## Calculated mean nearest-neighbour distance, band gap and formation energy of crystals that contain lanthanum

The table below holds the mean nearest-neighbour distance, band gap and formation energy of 17 crystals that contain lanthanum. All values were calculated with r2SCAN+D3(BJ) in the unnamed plane-wave code.

```
crystal	structure	mean nearest-neighbour distance (Å)	band gap (eV)	formation energy (eV/atom)
La2Si2O7	P2_1/m	1.76	5.5	-3.4965
Ba2LaSbO6	Fm-3m	2.23	5.0	-2.9078
LaAlO3	Imma	2.02	4.2	-3.6787
LaYI2O2	Imma	2.65	4.1	-3.1873
La2MgTiO6	R-3	2.05	3.7	-3.6141
LaAl2BiO6	P4/nbm	2.01	3.5	-2.9792
LaAl2BiO6	P4_2/mcm	2.01	3.4	-2.9799
Na2La2Si3O10	I4/mmm	1.89	3.4	-3.0129
Na2La2Sn3O10	I4/mmm	2.08	2.6	-2.3904
LaTi2AgO6	P4/mmm	2.08	2.3	-3.0447
LaSO	Cmce	2.29	1.8	-2.9814
La4S3N2	Pnnm	2.55	1.4	-2.2854
LaTi2CuO6	P4/mmm	2.07	1.3	-2.9354
La2ReO5	P4/n	2.09	1.2	-3.0867
LaBiS2O	P4/nmm	2.52	1.1	-2.0298
LaTe2	P4/nmm	3.28	0.0	-1.6455
ThLaAg4	P6/mmm	2.95	0.0	-0.1895
```

- Nearly equal in formation energy (-2.9078 eV/atom and -2.9354 eV/atom), Ba2LaSbO6 and LaTi2CuO6 differ clearly in band gap (5.0 eV and 1.3 eV).
- A higher formation energy mostly goes with a smaller band gap.
- An exception is Ba2LaSbO6: its formation energy is higher than that of La2ReO5 (-2.9078 eV/atom against -3.0867 eV/atom), yet its band gap is larger (5.0 eV against 1.2 eV).
- LaAl2BiO6 (P4/nbm) and LaTi2AgO6 form another exception. Although the formation energy of LaAl2BiO6 (P4/nbm) is higher (-2.9792 eV/atom against -3.0447 eV/atom), its band gap is larger (3.5 eV against 2.3 eV).
- The mean band gap is 3.1 eV for the 14 crystals that contain oxygen and 0.5 eV for all others.